Table of minimum optical phonon frequency, maximum zone-centre phonon frequency without LO shift, density and band gap for crystals of space group P3m1

Below are 10 crystals of space group P3m1 with their minimum optical phonon frequency, maximum zone-centre phonon frequency without LO shift, density and band gap. Each value was calculated in VASP with r2SCAN.

```
crystal     min. optical phonon at Γ (cm⁻¹)  max. phonon at Γ, no LO shift (cm⁻¹)  density (g/cm³)  band gap (eV)
SrAlGeH                              121.13                                  1307             4.02            1.0
B4Sb2AsP                              83.80                                   748             5.30            0.4
Si2GeC                               117.62                                   720             3.84            0.0
TiWC                                 179.09                                   677            10.77            0.0
Al2GaP3                               87.44                                   452             2.94            1.9
AlGa3P4                               73.74                                   451             3.68            1.8
Al4Sb2AsP                             45.60                                   428             3.73            0.7
AlTlAsP                               54.84                                   371             5.61            0.0
In4SbAs2P                             31.34                                   305             5.38            0.0
Ga2InSbAs2                            35.58                                   245             5.43            0.0
```

- Mean band gap: 1.1 eV for the 5 crystals that contain aluminium, 0.1 eV for the others.
- The table shows a trend. Where the band gap is larger, the density is mostly lower.
- One exception is B4Sb2AsP. It has a larger band gap than Si2GeC (0.4 eV against 0.0 eV), but its density is higher (5.30 g/cm³ against 3.84 g/cm³).